Listed below are 12 selenium-doped crystals with their substitution energy, maximum gap near the Fermi level and distance to the site's neighbours. The values were calculated in the unnamed plane-wave code at the r2SCAN level.

```
crystal,crystal structure,defect,substitution energy (eV),max. gap near the Fermi level (eV),mean distance to neighbours (Å)
Cu2HgSiTe4,I-42m,"Se-doped, cell of 32 atoms",-0.29,0.24,2.5103
GaInP2,Cm,"Se-doped, cell of 36 atoms",0.71,0.43,2.5739
VAg3Te4,P-43m,"Se-doped, cell of 32 atoms",-0.39,0.60,2.5456
Al3GaIn2N6,P3m1,"Se-doped, cell of 36 atoms",2.34,1.31,2.4769
Ta2O5,Cmmm,"Se-doped, cell of 42 atoms",4.82,1.85,2.5673
CuBS2,I-42d,"Se-doped, cell of 32 atoms",0.67,1.91,2.0677
MgTi2O5,Cmcm,"Se-doped, cell of 48 atoms",6.14,2.09,2.4592
ZnWO4,P2/c,"Se-doped, cell of 24 atoms",4.16,2.66,2.3573
Zn2BiSbO6,R-3,"Se-doped, cell of 30 atoms",2.55,2.76,2.5902
Si3N4,P31c,"Se-doped, cell of 28 atoms",8.36,2.83,1.9586
AlN,zinc blende,"Se-doped, cell of 54 atoms",5.62,3.50,2.2668
MgSiO3,Pnma,"Se-doped, cell of 40 atoms",8.76,4.60,2.2801
```

The maximum gap near the Fermi level ranged from 0.24 eV for Se-doped Cu2HgSiTe4 to 4.60 eV for Se-doped MgSiO3. Where the substitution energy was higher, the maximum gap near the Fermi level was usually larger too. One counterexample was Se-doped Al3GaIn2N6, whose substitution energy of 2.34 eV was higher than that of Se-doped CuBS2, at 0.67 eV. Its maximum gap near the Fermi level, 1.31 eV, was nevertheless smaller than the 1.91 eV found for Se-doped CuBS2. Of the crystals in the table, 5 contain oxygen. Their maximum gap near the Fermi level averaged 2.79 eV, whereas the others averaged 1.55 eV. Energies of the defects, all neutral, were given for atoms exchanged with the pure elements.